The following table covers 8 point defects in crystals that contain titanium. The distance to the site's neighbours and change in volume per atom given there were calculated in MACE with MACE-MPA-0.

```
crystal    crystal structure                      defect  mean distance to neighbours (Å)  change in volume (%)
TiVSi2                  Cmmm  Hf-doped, cell of 32 atoms                           2.8003                 2.230
Ti                       hcp                    3.12% Sr                           3.0493                 2.163
TiSi                    Cmmm  Zr-doped, cell of 32 atoms                           2.8445                 1.771
TiNbCo4                F-43m  Ru-doped, cell of 24 atoms                           2.4468                 1.460
TiSiN2O                 P2_1                      25% Sc                           2.0519                 0.911
Zr3Ti2Si3           P6_3/mcm                    12.5% Hf                           2.7693                 0.830
Ti2Si3C5                  Cm   B-doped, cell of 30 atoms                           2.0358                 0.380
HfTiO4                  Pmma                     12.5% N                           2.0625                -0.168
```

There is a general tendency for the change in volume per atom to be larger where the distance to the site's neighbours is larger. An exception can be seen in Ti with 3.12% Sr, whose distance to the site's neighbours (3.0493 Å) is larger than that of Hf-doped TiVSi2 (2.8003 Å), while its change in volume per atom (2.163 %) is smaller than that of Hf-doped TiVSi2 (2.230 %).